For 12 crystals of space group P-3m1 that contain bismuth we calculated the band gaps with HSE06 in VASP, and the table collects the results. One thing to keep in mind is that the structures were relaxed with PBE before these calculations were done. Unlike the other columns, the mean atomic mass is fixed by the formula alone.

```
crystal      mean atomic mass (u)  band gap (eV)
LaAl2BiO6                    49.8           3.36
YSc2BiO6                     48.4           2.42
Cs4TaBiCl12                  74.8           2.28
Cs4NbBiCl12                  69.9           1.63
Cs4BiSbCl12                  71.5           1.20
CaMg2Bi2                    101.3           0.94
YbMg2Bi2                    127.9           0.90
Ba6Bi2PN                    128.7           0.84
Pb3Bi2                      207.9           0.00
Au3Bi2PS6                   102.7           0.00
Hg3Bi2                      203.9           0.00
Sn3Bi2                      154.8           0.00
```

If you sort by band gap, the mean atomic mass tends to drop as you go along. It is a tendency, not a strict rule. Not every pair fits. For Ba6Bi2PN the band gap is 0.84 eV and for Au3Bi2PS6 it is 0.00 eV, so Ba6Bi2PN is ahead there. Its mean atomic mass, however, is higher: 128.7 u for Ba6Bi2PN, 102.7 u for Au3Bi2PS6.